Here are 7 crystals of space group P-42m with their lattice parameter c and shear modulus. Every value comes from an r2SCAN calculation in VASP.

| crystal | c (Å) | shear modulus (GPa) |
|---|---|---|
| Si5GeSn2 | 5.781 | 51.8 |
| Ga4SbAs2P | 5.725 | 45.6 |
| Al4SbAsP2 | 5.704 | 44.1 |
| Al4SbAs2P | 5.747 | 42.6 |
| Al4Bi2SbAs | 6.152 | 31.6 |
| In4SbAsP2 | 6.128 | 29.1 |
| In4SbAs2P | 6.162 | 26.9 |

The shear modulus spans from In4SbAs2P, at 26.9 GPa, to Si5GeSn2, at 51.8 GPa. A higher shear modulus usually comes with a smaller lattice parameter c here, with some exceptions. The trend fails for Si5GeSn2 and Al4SbAsP2. Si5GeSn2 leads in shear modulus, 51.8 GPa to 44.1 GPa, and yet its lattice parameter c of 5.781 Å is larger than the 5.704 Å of Al4SbAsP2. The series Al4SbAs2P 42.6 GPa, Ga4SbAs2P 45.6 GPa, In4SbAs2P 26.9 GPa shows no steady rise or fall in shear modulus down the group.